## Table of elastic constant C44 and density for crystals that contain silicon

I used VASP with r2SCAN to calculate the elastic constant C44 and density of 7 crystals that contain silicon. The table collects the results.

| crystal | C44 (GPa) | density (g/cm³) |
|---|---|---|
| SiSn2N4 (spinel) | 184 | 6.7 |
| MnSi2 (P4/mmm) | 116 | 4.7 |
| ZrHfSiGeO8 (I-4m2) | 101 | 6.1 |
| ThSiO4 (I4_1/amd) | 64 | 6.7 |
| MgSiP2 (I-42d) | 57 | 2.3 |
| Sc3AlSi (Pm-3m) | 28 | 2.6 |
| Sr2Si (antifluorite) | 15 | 3.0 |

I find that a higher elastic constant C44 usually goes with a higher density here. I note MnSi2 and ThSiO4 as one departure from the rule. The elastic constant C44 of MnSi2 (116 GPa) is higher than that of ThSiO4 (64 GPa), and still its density, 4.7 g/cm³, is lower than 6.7 g/cm³.